We calculated the density and mean nearest-neighbour distance of 7 crystals of two elements with r2SCAN+D3(BJ)-ATM, using the unnamed code, and collected the results in the table below.

```
crystal             density (g/cm³)  mean nearest-neighbour distance (Å)
GeC (P6_3mc)                  5.945                                1.971
AgPd (R-3m)                  11.276                                2.814
BeTe (zinc blende)            5.086                                2.438
CuPd (R-3m)                  10.641                                2.619
SiS2 (P3_221)                 2.405                                2.136
PdPt (R-3m)                  16.744                                2.756
AuPd (R-3m)                  15.686                                2.822
```

The density tended to rise with the mean nearest-neighbour distance. The tendency did not hold for AgPd compared with PdPt: with a larger mean nearest-neighbour distance (2.814 Å against 2.756 Å), AgPd had a lower density, 11.276 g/cm³ against 16.744 g/cm³. The highest density in the table was found for PdPt, at 16.744 g/cm³, and the lowest for SiS2, at 2.405 g/cm³.